Below are Poisson's ratio, mean nearest-neighbour distance and transverse speed of sound for 21 crystals of two elements. The values come from PBEsol calculations run in VASP. Mean atomic mass is a property of the formula, not a result of these runs.

```
crystal    structure  Poisson's ratio  mean nearest-neighbour distance (Å)  mean atomic mass (u)  transverse speed of sound (km/s)
NaIn3     Cu3Au type            0.323                               3.2702                 91.86                              1.50
Ca3Bi2         P-3m1            0.308                               3.2042                107.64                              1.65
ZrIn3     Cu3Au type            0.378                               3.1371                108.92                              1.63
SrTe2         I4/mcm            0.259                               2.9983                114.27                              1.93
YSb      zinc blende            0.473                               2.9720                105.33                              0.72
PbCl2           Pnma            0.338                               2.8488                 92.70                              1.32
Au3Pd          P-6m2            0.404                               2.8228                174.33                              1.45
Hf3Pd5        P4/mmm            0.356                               2.7549                133.45                              2.07
CaCl2           Pnnm            0.261                               2.7195                 36.99                              2.34
NiMo3     Cu3Au type            0.352                               2.7087                 86.64                              2.90
YP       zinc blende            0.447                               2.6948                 59.94                              1.40
NiPd3     Cu3Au type            0.348                               2.6805                 94.49                              2.45
VMo3           Fm-3m            0.314                               2.6740                 84.70                              3.42
AlSb        wurtzite            0.279                               2.6678                 74.37                              2.58
VRu3      Cu3Au type            0.288                               2.6572                 88.54                              3.71
Al3Pd5          Cmmm            0.326                               2.5829                 76.63                              2.81
TaSi            Cmmm            0.293                               2.5797                104.52                              2.87
OsSi       CsCl type            0.306                               2.5446                109.16                              3.14
CoCu3           Pmm2            0.336                               2.4475                 62.39                              2.66
Nb2C       CdI2 type            0.384                               2.1796                 65.94                              2.72
CrN        rock salt            0.291                               2.0262                 33.00                              3.85
```

Mean nearest-neighbour distance and transverse speed of sound tend to move in opposite directions. A larger mean nearest-neighbour distance usually comes with a lower transverse speed of sound. VMo3 and CoCu3 go against this. VMo3 has the larger mean nearest-neighbour distance (2.6740 Å against 2.4475 Å), yet its transverse speed of sound is higher: 3.42 km/s against 2.66 km/s. Likewise, SrTe2 does not follow the rule when set against YP. Its mean nearest-neighbour distance is larger (2.9983 Å against 2.6948 Å), but its transverse speed of sound is higher (1.93 km/s against 1.40 km/s). The mean nearest-neighbour distance ranges from 2.0262 Å for CrN to 3.2702 Å for NaIn3.